Calculated transverse speed of sound, lattice parameter c and linear thermal expansion coefficient at 300 K of crystals of space group I-42d that contain selenium

This entry collects calculated values of the transverse speed of sound, lattice parameter c and linear thermal expansion coefficient at 300 K for 7 crystals of space group I-42d that contain selenium. All calculations were carried out in VASP 6.6.1 at the PBEsol level.

| crystal | transverse speed of sound (km/s) | c (Å) | linear thermal expansion at 300 K (×10⁻⁶/K) |
|---|---|---|---|
| CuBSe2 | 3.005 | 9.647 | 7.90 |
| Be2TeSe | 3.109 | 10.735 | 6.98 |
| GaCuSe2 | 2.339 | 11.081 | 7.80 |
| InCuSe2 | 1.972 | 11.608 | 6.68 |
| LiTlSe2 | 1.405 | 12.033 | 7.66 |
| Mg2TeSe | 1.919 | 12.324 | 3.66 |
| Cd2TeSe | 1.596 | 12.569 | 4.22 |

Crystals with a larger lattice parameter c tend, on the whole, to have a smaller linear thermal expansion coefficient at 300 K. An exception is GaCuSe2 compared with Be2TeSe: its lattice parameter c is larger, 11.081 Å against 10.735 Å, yet its linear thermal expansion coefficient at 300 K, 7.80 ×10⁻⁶/K, is larger than the 6.98 ×10⁻⁶/K of Be2TeSe. At the upper end of the linear thermal expansion coefficient at 300 K values stands CuBSe2, with 7.90 ×10⁻⁶/K. At the lower end stands Mg2TeSe, with 3.66 ×10⁻⁶/K. Separating the 3 crystals that contain tellurium from the others gives mean linear thermal expansion coefficient at 300 K values of 4.95 ×10⁻⁶/K and 7.51 ×10⁻⁶/K respectively.